For this part of the report we calculated the Young's modulus, volume per atom and minimum direct gap of 9 crystals that contain cadmium using vdW-DF-cx in SIESTA 5.4.2, and the results are collected in the table.

| crystal | Young's modulus (GPa) | volume per atom (Å³) | minimum direct gap (eV) |
|---|---|---|---|
| Cd2I3Cl (R-3m) | 24 | 33.53 | 1.9 |
| CdZnS2 (P3m1) | 59 | 22.51 | 1.5 |
| CdS (P6_3mc) | 43 | 24.80 | 1.2 |
| MgCdSe2 (R-3m) | 97 | 21.93 | 0.9 |
| In2CdSe4 (I-4) | 42 | 28.32 | 0.8 |
| ZnCdSe2 (P3m1) | 48 | 26.02 | 0.8 |
| ZnCdTe2 (P3m1) | 41 | 32.03 | 0.8 |
| In2CdTe4 (I-4) | 34 | 34.61 | 0.7 |
| AlCdSbSe (R3m) | 56 | 29.20 | 0.5 |

Crystals with a higher Young's modulus mostly have a smaller volume per atom. AlCdSbSe and CdS depart from this pattern. The Young's modulus is higher for AlCdSbSe (56 GPa) than for CdS (43 GPa), yet the volume per atom of AlCdSbSe, at 29.20 Å³, is larger than the 24.80 Å³ found for CdS. Looking at the Young's modulus, the two ends are MgCdSe2 (97 GPa) and Cd2I3Cl (24 GPa).